For 10 crystals of space group Pm-3m, the volume per atom, minimum direct gap and maximum zone-centre phonon frequency without LO shift given below were obtained from r2SCAN calculations performed with VASP. Unlike the other columns, the mean atomic mass is determined by the formula alone and is not a result of the calculations.

| crystal | volume per atom (Å³) | minimum direct gap (eV) | max. phonon at Γ, no LO shift (cm⁻¹) | mean atomic mass (u) |
|---|---|---|---|---|
| Li3BrO | 12.382 | 5.2 | 482.16 | 23.3 |
| Mg3ZnS4 | 17.186 | 0.9 | 315.05 | 33.3 |
| Ca3SbN | 22.952 | 0.7 | 325.78 | 51.2 |
| CaCd3O4 | 13.320 | 1.4 | 406.42 | 55.2 |
| SrCd3O4 | 14.147 | 0.6 | 449.70 | 61.1 |
| K3AuO | 28.589 | 0.8 | 252.46 | 66.1 |
| Cu4Br3Cl | 18.514 | 1.7 | 155.49 | 66.2 |
| Ca3BiN | 23.457 | 0.7 | 309.97 | 68.6 |
| Rb3TeF | 33.752 | 2.8 | 190.98 | 80.6 |
| Ag4Br3Cl | 23.489 | 3.3 | 141.72 | 88.3 |

- The maximum zone-centre phonon frequency without LO shift ranges from 141.72 cm⁻¹ for Ag4Br3Cl to 482.16 cm⁻¹ for Li3BrO.
- The maximum zone-centre phonon frequency without LO shift tends to be lower where the mean atomic mass is higher, although the trend is not strict.
- An exception is SrCd3O4: its mean atomic mass (61.1 u) is higher than that of Mg3ZnS4 (33.3 u), yet its maximum zone-centre phonon frequency without LO shift (449.70 cm⁻¹) is higher than that of Mg3ZnS4 (315.05 cm⁻¹).
- Averaged over the 4 crystals that contain oxygen, the maximum zone-centre phonon frequency without LO shift is 397.69 cm⁻¹, and over the others 239.83 cm⁻¹.